# Selenium-doped crystals: distance to the site's neighbours and change in volume per atom

The table below lists the distance to the site's neighbours and change in volume per atom of 10 selenium-doped crystals, as calculated with PBE in VASP.

| crystal | crystal structure | defect | mean distance to neighbours (Å) | change in volume (%) |
|---|---|---|---|---|
| Sr2H3I | P-3m1 | Se-doped, cell of 24 atoms | 3.738 | −3.12 |
| InAlSb2 | P-4m2 | Se-doped, cell of 32 atoms | 2.744 | 0.19 |
| NbP | I4_1md | Se-doped, −2% biaxial strain in the (001) plane, cell of 36 atoms | 2.570 | 0.22 |
| CdHgS2 | P3m1 | Se-doped, cell of 36 atoms | 2.681 | 0.75 |
| BaMgCl2F2 | Cm | Se-doped, cell of 24 atoms | 2.630 | 0.79 |
| Hf2S | P6_3/mmc | Se-doped, cell of 24 atoms | 2.699 | 1.00 |
| Ga4As3P | Amm2 | Se-doped, cell of 32 atoms | 2.601 | 2.32 |
| InN | rock salt | Se-doped, cell of 32 atoms | 2.607 | 5.87 |
| HfTi2N3 | P-3m1 | Se-doped, cell of 24 atoms | 2.464 | 6.15 |
| AlIn5N6 | R3 | Se-doped, cell of 24 atoms | 2.588 | 6.84 |

Crystals with a larger distance to the site's neighbours tend, on the whole, to have a smaller change in volume per atom. Se-doped Hf2S and Se-doped NbP illustrate that the relation is not strict: Se-doped Hf2S has the larger distance to the site's neighbours of the two (2.699 Å against 2.570 Å), yet the larger change in volume per atom (1.00 % against 0.22 %). With 3.738 Å, Se-doped Sr2H3I shows the largest distance to the site's neighbours of the set, while Se-doped HfTi2N3, with 2.464 Å, shows the smallest. For Se-doped Ga4As3P and Se-doped AlIn5N6 the distance to the site's neighbours is nearly identical (2.601 Å and 2.588 Å), while the change in volume per atom differs noticeably (2.32 % and 6.84 %).